### Computed band gap, mean nearest-neighbour distance and work function for single layers

For 16 single layers, the table gives the band gap, mean nearest-neighbour distance and work function as calculated with PBE in GPAW 26.7.0.

\begin{tabular}{lrrr}
\hline
crystal & band gap (eV) & mean nearest-neighbour distance (Å) & work function (eV) \\
\hline
HfSnTe4 & 0.000 & 2.9083 & 5.24 \\
ZrHfBi2Br2 & 0.000 & 2.8451 & 4.26 \\
NbSnTe4 & 0.000 & 2.8377 & 5.01 \\
TaSnTe4 & 0.000 & 2.8345 & 4.95 \\
Cd2TeSe & 0.000 & 2.8313 & 4.71 \\
TaNb2Te6 & 0.000 & 2.7872 & 4.65 \\
Sn4Te4Se3S & 0.000 & 2.7757 & 5.21 \\
Zr3HfTe4Se4 & 0.000 & 2.7567 & 4.86 \\
W3MoTe8 & 0.000 & 2.7510 & 4.48 \\
PtWTe4 & 0.000 & 2.7349 & 4.18 \\
Hf4Te3SeS4 & 0.000 & 2.6493 & 4.99 \\
Ta2Nb2Te4SeS3 & 0.000 & 2.5797 & 5.08 \\
VSnSe4 & 0.000 & 2.5593 & 5.51 \\
ReMoSe2S2 & 0.000 & 2.4380 & 4.32 \\
YCI & 0.000 & 2.2573 & 4.43 \\
YCBr & 0.000 & 2.1816 & 4.54 \\
\hline
\end{tabular}

No consistent trend links the work function to the mean nearest-neighbour distance among the crystals listed. HfSnTe4 has the largest mean nearest-neighbour distance in the table (2.9083 Å), and YCBr has the smallest mean nearest-neighbour distance (2.1816 Å).